Computed elastic constant C12 and formation energy across crystals that contain oxygen

For 11 crystals that contain oxygen we calculated the elastic constant C12 and formation energy with MACE-MPA-0 in MACE, and the results are in the table below.

```
crystal                    C12 (GPa)  formation energy (eV/atom)
KLiBi2O6 (R3)                     43                      -1.253
Zn3CdO4 (P-43m)                  105                      -1.441
ZrGe2SnO6 (P4/mmm)               151                      -1.626
CaZn3O4 (I-42m)                   98                      -1.897
HfRuPb2O6 (Fm-3m)                109                      -1.912
Sr2SnPbO6 (P4/mmm)                96                      -2.043
ZrSnO3 (cubic perovskite)         96                      -2.410
NaTa2O6 (Fd-3m)                   59                      -2.592
Ti2AlGaO6 (R3)                   175                      -2.698
LaYAl2O6 (R3)                    105                      -3.219
PaBa2SmO6 (Fm-3m)                 68                      -3.438
```

The formation energy and the elastic constant C12 show no obvious trend against each other in this set. The formation energy ranges from -3.438 eV/atom for PaBa2SmO6 up to -1.253 eV/atom for KLiBi2O6.